# Computed minimum direct gap, electron affinity and ionisation energy of films with (11-20) faces that contain nitrogen

I calculated the minimum direct gap, electron affinity and ionisation energy of 7 films with (11-20) faces that contain nitrogen with PBEsol, using GPAW, and collected the results in the following table. For the geometry, structures that had previously been relaxed with PBE were used.

| crystal | crystal structure | film | minimum direct gap (eV) | electron affinity (eV) | ionisation energy (eV) |
|---|---|---|---|---|---|
| Ga2PN(11-20) | R3m | 3.6 Å | 2.484 | 3.5 | 5.738 |
| InN(11-20) | wurtzite | 3.6 Å | 1.292 | 4.5 | 5.549 |
| AlBPN(11-20) | P3m1 | 6.3 Å | 1.862 | 3.4 | 5.277 |
| Al5In2N7(11-20) | – | 11 Å, In at the surface | 1.339 | 3.9 | 5.173 |
| MgSnN2(11-20) | P3m1 | 8.6 Å | 0.188 | 4.9 | 5.112 |
| Al3In2N5(11-20) | – | 8 Å, In at the surface | 1.063 | 4.1 | 5.013 |
| AlGaAsN(11-20) | P3m1 | 7.1 Å | 0.851 | 4.1 | 4.930 |

The largest minimum direct gap in the table was found for Ga2PN(11-20), at 2.484 eV, while the smallest minimum direct gap was that of MgSnN2(11-20), at 0.188 eV. Crystals with a larger minimum direct gap tended to have a smaller electron affinity. This did not hold for InN(11-20) and AlGaAsN(11-20). The minimum direct gap of InN(11-20) was larger, 1.292 eV against 0.851 eV, yet its electron affinity was larger, 4.5 eV against 4.1 eV.